**Results for films that contain silicon: mean nearest-neighbour distance and surface energy**

The table lists the mean nearest-neighbour distance and surface energy of 6 films that contain silicon, which we calculate with SevenNet-0 in SevenNet 0.13.0.

| crystal | crystal structure | film | mean nearest-neighbour distance (Å) | surface energy (J/m²) |
|---|---|---|---|---|
| PdSi(100) | Pnma | 13.9 Å | 2.4705 | 1.055 |
| Si2P2S(010) | Cmc2_1 | 6.3 Å | 2.2017 | 0.183 |
| TiVSi2Ge2(100) | C2 | 6.3 Å | 2.5429 | 1.226 |
| Si2GeN4(010) | P2_1/m | 4.4 Å | 1.7037 | 2.388 |
| HfSi(100) | Pnma | 10.2 Å | 2.5775 | 2.302 |
| NiPdSi2(010) | Pmn2_1 | 16.1 Å | 2.3838 | 1.139 |

The mean nearest-neighbour distance ranges from 1.7037 Å for Si2GeN4(010) to 2.5775 Å for HfSi(100). For these crystals, the surface energy tells us little about the mean nearest-neighbour distance: the two show no clear relation.